# Table of formation energy and volume per atom for crystals of space group Fm-3m

Calculations with r2SCAN in VASP give the formation energy and volume per atom listed below for 7 crystals of space group Fm-3m.

<table>
<tr><th>crystal</th><th>formation energy (eV/atom)</th><th>volume per atom (Å³)</th></tr>
<tr><td>Sr2GePbO6</td><td>-2.169</td><td>13.0</td></tr>
<tr><td>K2TiCl6</td><td>-2.071</td><td>26.1</td></tr>
<tr><td>K3PCl6</td><td>-1.507</td><td>29.9</td></tr>
<tr><td>K2CuPbCl6</td><td>-1.473</td><td>27.5</td></tr>
<tr><td>HfVIr6</td><td>-0.692</td><td>14.6</td></tr>
<tr><td>Na3Sb</td><td>-0.554</td><td>25.9</td></tr>
<tr><td>Pt7Sb</td><td>-0.104</td><td>15.9</td></tr>
</table>

The largest volume per atom in the table belongs to K3PCl6, at 29.9 Å³, and the smallest to Sr2GePbO6, at 13.0 Å³. In this set of crystals, the formation energy does not follow the volume per atom in any recognizable way. For K2TiCl6 and Na3Sb, the volume per atom is nearly equal (26.1 Å³ and 25.9 Å³), while the formation energy differs markedly (-2.071 eV/atom and -0.554 eV/atom).